We calculated the shear modulus and formation energy of 8 crystals that contain selenium with LDA. The calculations were run in CP2K, and the results are collected in the table below.

| crystal | structure | shear modulus (GPa) | formation energy (eV/atom) |
|---|---|---|---|
| BiSb3Se6 | R3m | 30 | −0.2541 |
| Cd4TeSe2S | Pmmm | 34 | −0.4169 |
| GeSnTeSe | Pmm2 | 18 | −0.1650 |
| Sc2TeSe2 | R3m | 24 | −1.5715 |
| MnSe | NiAs type | 39 | −0.4033 |
| ZnCdSe2 | P-4m2 | 16 | −0.5953 |
| Ga4SeS3 | Cm | 23 | −0.7157 |
| GaIn3Se4 | P3m1 | 15 | −0.4945 |

For these crystals the shear modulus and the formation energy appear unrelated, at least in any way that is clear from the table. The shear modulus ranges from 15 GPa for GaIn3Se4 to 39 GPa for MnSe.